Below are calculated values of the band gap and volume per atom for 7 crystals of space group I4_1/amd that contain germanium. The method is r2SCAN, and the program is VASP. Unlike the other columns, the mean atomic mass comes from the formula alone.

```
crystal  mean atomic mass (u)  band gap (eV)  volume per atom (Å³)
Ge                       72.6           0.00                 18.71
GeO2                     34.9           3.06                 10.47
Au2Ge                   155.5           0.00                 19.67
Ge2Sn                    88.0           0.00                 26.83
Si2Ge                    42.9           0.66                 20.88
HfGeO4                   52.5           4.96                 11.52
SiGe2                    57.8           0.72                 21.87
```

Crystals with a larger band gap mostly have a lower mean atomic mass. There are exceptions. HfGeO4 does not fit the pattern when set beside GeO2. Its band gap is larger (4.96 eV against 3.06 eV). Its mean atomic mass is higher (52.5 u against 34.9 u).